Calculations with r2SCAN in VASP gave the band gaps shown here. The table contains 6 crystals that contain ytterbium. The structures used here come from an earlier relaxation with PBEsol. The mean atomic mass is not a result of the calculations. It follows from the formula.

| crystal | mean atomic mass (u) | band gap (eV) |
|---|---|---|
| YbYAl2O6 (P-3m1) | 41.2 | 4.4 |
| YbH2 (Pnma) | 58.4 | 3.3 |
| Yb2TiSnO6 (P4/mmm) | 60.9 | 2.3 |
| Ba2YbRuO6 (Fm-3m) | 64.5 | 0.8 |
| YbWSnO6 (P4mm) | 63.5 | 0.0 |
| YbGeP2 (P3m1) | 76.9 | 0.0 |

Crystals with a larger band gap mostly have a lower mean atomic mass. This is a tendency, and exceptions occur. Ba2YbRuO6 and YbWSnO6 go against this tendency. Ba2YbRuO6 has the larger band gap of the two (0.8 eV against 0.0 eV). Yet its mean atomic mass is higher (64.5 u against 63.5 u).